Band gap, mean nearest-neighbour distance and lattice parameter b of crystals of space group C222 that contain oxygen

For 6 crystals of space group C222 that contain oxygen we calculated the band gap, mean nearest-neighbour distance and lattice parameter b with AM05, using SIESTA 5.4.2, and the results are collected in the following table.

```
crystal     band gap (eV)  mean nearest-neighbour distance (Å)   b (Å)
Zr2HfTiO8             3.0                                 2.01  10.464
MgZn2O3               1.6                                 1.98  13.750
Ti4GeSnO12            3.3                                 1.80   9.866
Ge2SnO6               2.3                                 1.78   9.691
TiGe2O6               3.9                                 1.76   9.752
Ge2CO6                3.1                                 1.56   8.621
```

The mean nearest-neighbour distance and the lattice parameter b mostly rise together here. Not every pair fits. Zr2HfTiO8 has a mean nearest-neighbour distance of 2.01 Å and MgZn2O3 one of 1.98 Å, so the mean nearest-neighbour distance of Zr2HfTiO8 is larger, but the lattice parameter b of Zr2HfTiO8 is smaller: 10.464 Å, compared with 13.750 Å for MgZn2O3. The lattice parameter b spans from 8.621 Å for Ge2CO6 to 13.750 Å for MgZn2O3.